We consider here 9 films that contain oxygen, whose work function and density of states near the Fermi level were computed with LDA in VASP and are listed in the table that follows. All structures had been relaxed beforehand at the PBE level.

| crystal | crystal structure | film | work function (eV) | DOS within 0.2 eV of the Fermi level (states/eV per atom) |
|---|---|---|---|---|
| CuO(101) | P4_2/mmc | 7.7 Å | 5.87 | 0.723 |
| TaWO4(010) | Cmmm | 14.2 Å | 5.32 | 0.441 |
| W4BO(100) | I-4m2 | 8.7 Å | 4.86 | 0.540 |
| IrO2(110) | rutile | 16.0 Å | 6.44 | 0.627 |
| SrMnPbO4(001) | – | 12 Å, Pb at the surface | 4.38 | 0.172 |
| TiVO4(010) | Cmmm | 13.2 Å | 5.70 | 0.424 |
| Ti2O(11-20) | CdI2 type | 6.0 Å | 3.41 | 1.075 |
| Hf2CO(10-10) | R-3m | 5.6 Å | 4.30 | 0.519 |
| HfNbO4(001) | P2_1/c | 8.0 Å | 3.90 | 0.643 |

At 1.075 states/eV per atom, the density of states near the Fermi level of Ti2O(11-20) is the highest in the table, whereas that of SrMnPbO4(001), at 0.172 states/eV per atom, is the lowest. One looks in vain here for a systematic link between the density of states near the Fermi level and the work function.